# Table of net spin moment per atom and formation energy, crystals that contain manganese

For 11 crystals that contain manganese, net spin moment per atom and formation energy were computed. The method was PBE, and the program was VASP. The table shows the results.

| crystal | structure | net moment per atom (μB) | formation energy (eV/atom) |
|---|---|---|---|
| La2Mn9Ru5 | I-42m | 0.221 | 0.21 |
| Mg4MnNi | P6_222 | 0.623 | 0.05 |
| Lu2Mn6Rh3C6 | P6/mmm | 0.000 | -0.01 |
| MnCo2Sb | Heusler | 1.499 | -0.09 |
| TiMnSn4 | P6_222 | 0.425 | -0.11 |
| Sc4Mn2Al2Sn3 | Ibam | 0.000 | -0.33 |
| Ti4MnAs | P4/mcc | 0.000 | -0.37 |
| Mn2HgS3 | Imm2 | 1.666 | -0.39 |
| Y2Mn3Ge5 | Ibam | 0.081 | -0.43 |
| Ba2Mn3As4 | I222 | 0.119 | -0.62 |
| Ba2MnHgS4 | P4/mmm | 0.528 | -1.18 |

Sorting by net spin moment per atom gives no clear order in the formation energy.